**Calculated band gaps of crystals of space group P-3m1 that contain oxygen**

Calculations with PBEsol in PySCF 2.15.1 were made for 7 crystals of space group P-3m1 that contain oxygen, and the band gaps obtained from them are listed below. All structures used here had first been relaxed with PBE. The column with the mean atomic mass did not come from the calculations but from the formulas.

| crystal | mean atomic mass (u) | band gap (eV) |
|---|---|---|
| YScAl2O6 | 28 | 3.7 |
| ScAl2GaO6 | 26 | 3.1 |
| LuScAl2O6 | 37 | 3.6 |
| ScAl2InO6 | 31 | 2.7 |
| Ba2SrSn3O9 | 57 | 0.4 |
| Y2O3 | 45 | 4.1 |
| LaScAl2O6 | 33 | 3.4 |

The largest band gap in the table was that of Y2O3, 4.1 eV, and the smallest was that of Ba2SrSn3O9, 0.4 eV. In this table, knowing the mean atomic mass of a crystal said little about its band gap.